This table holds the ionisation energy and mean nearest-neighbour distance of 8 single layers. The numbers come from PBE calculations run in Quantum ESPRESSO.

```
crystal	ionisation energy (eV)	mean nearest-neighbour distance (Å)
V2O5	8.8	1.70
Mn2CrO6	7.2	1.92
SnSeS	6.2	2.66
TiWMoS6	6.1	2.41
CoBr2	5.8	2.58
WMoSe2S2	5.5	2.46
AuBr	5.4	2.49
GeBi2Te4	5.2	3.04
```

- Of all crystals in the table, GeBi2Te4 has the largest mean nearest-neighbour distance (3.04 Å). V2O5 has the smallest mean nearest-neighbour distance (1.70 Å).
- Compare the ionisation energy and mean nearest-neighbour distance columns. Mostly, where the ionisation energy is higher, the mean nearest-neighbour distance is smaller.
- The trend is not strict. For SnSeS the ionisation energy is 6.2 eV, for WMoSe2S2 it is 5.5 eV. So SnSeS has the higher ionisation energy. But the mean nearest-neighbour distance of SnSeS (2.66 Å) is larger than that of WMoSe2S2 (2.46 Å).